Calculated values of maximum atomic spin moments for crystals that contain boron

The table reports maximum atomic spin moments for 10 crystals that contain boron. These values were not measured but calculated, with r2SCAN in the unnamed code. The crystal structures had previously been relaxed with PBE. The mean atomic mass is not a result of the calculations but follows directly from the chemical formula.

```
crystal           mean atomic mass (u)  max. spin moment of an atom (μB)
MnFeB8 (P2/m)                     19.7                              0.67
Fe4NiPtB6 (Amm2)                  45.2                              1.59
Fe2PtB3 (Cmcm)                    56.5                              1.65
FeCoB2 (Cc)                       34.1                              1.68
VFeB2 (Amm2)                      32.1                              2.04
Mn2WB4 (Immm)                     48.1                              2.11
Fe2WB3 (C2/m)                     54.7                              2.19
Fe2B (I4/mcm)                     40.8                              2.42
FeCo3B2 (Fmm2)                    42.4                              2.64
MnAl2B6 (R-3m)                    19.3                              3.04
```

A clear correlation between mean atomic mass and maximum atomic spin moment is not found in the present data. The largest maximum atomic spin moment in the table is found for MnAl2B6 (3.04 μB), and the smallest maximum atomic spin moment for MnFeB8 (0.67 μB).